### Results for crystals of the Cu3Au type that contain lithium: density, formation energy and lattice parameter a

This memo covers 8 crystals of the Cu3Au type that contain lithium. For each, density, formation energy and lattice parameter a were calculated with PBE, using Quantum ESPRESSO.

| crystal | density (g/cm³) | formation energy (eV/atom) | a (Å) |
|---|---|---|---|
| CaLi3 | 0.93 | 0.06 | 4.7653 |
| LiAl3 | 2.24 | -0.11 | 4.0223 |
| Li3Cd | 2.97 | -0.17 | 4.2062 |
| Ca3Li | 1.41 | 0.06 | 5.3165 |
| LiCd3 | 6.88 | -0.16 | 4.3637 |
| Li3La | 2.43 | 0.27 | 4.7784 |
| Li3Cu | 2.31 | 0.02 | 3.9265 |
| LiPt3 | 16.91 | -0.42 | 3.8741 |

The trend is positive. Crystals whose lattice parameter a is larger usually show a higher formation energy. Li3Cd and Li3Cu go against this. Li3Cd has the larger lattice parameter a (4.2062 Å against 3.9265 Å), yet its formation energy is lower: -0.17 eV/atom against 0.02 eV/atom. The lattice parameter a of Li3Cu is 3.9265 Å, close to the 3.8741 Å of LiPt3. The formation energy is not close: 0.02 eV/atom for Li3Cu, -0.42 eV/atom for LiPt3.